**Table of Young's modulus, Grüneisen parameter and volume per atom for crystals of space group P4/mmm**

Here we look at 6 crystals of space group P4/mmm. Their Young's modulus, Grüneisen parameter and volume per atom were calculated with LDA in Quantum ESPRESSO 7.5 and are given in the table.

| crystal | Young's modulus (GPa) | Grüneisen parameter at 300 K | volume per atom (Å³) |
|---|---|---|---|
| MgCdO2 | 194 | 2.337 | 11.2 |
| NaAgCl2 | 41 | 1.992 | 19.6 |
| SrCaO2 | 180 | 1.820 | 14.8 |
| Ba2TeSe | 54 | 1.525 | 37.6 |
| SrCaS2 | 100 | 1.481 | 23.7 |
| Ca2SeS | 101 | 1.479 | 22.9 |

Crystals with a larger Grüneisen parameter mostly have a smaller volume per atom. The tendency does not hold everywhere. Compare Ba2TeSe and Ca2SeS: the Grüneisen parameter is 1.525 for Ba2TeSe and 1.479 for Ca2SeS, while the volume per atom is 37.6 Å³ for Ba2TeSe and 22.9 Å³ for Ca2SeS, so the volume per atom of Ba2TeSe is larger.

The 3 crystals that contain calcium have a mean Grüneisen parameter of 1.593, the others one of 1.951. The Grüneisen parameter spans from 1.479 for Ca2SeS to 2.337 for MgCdO2. The volumes from LDA usually come out slightly smaller than measured ones, so the corresponding densities are slightly too high.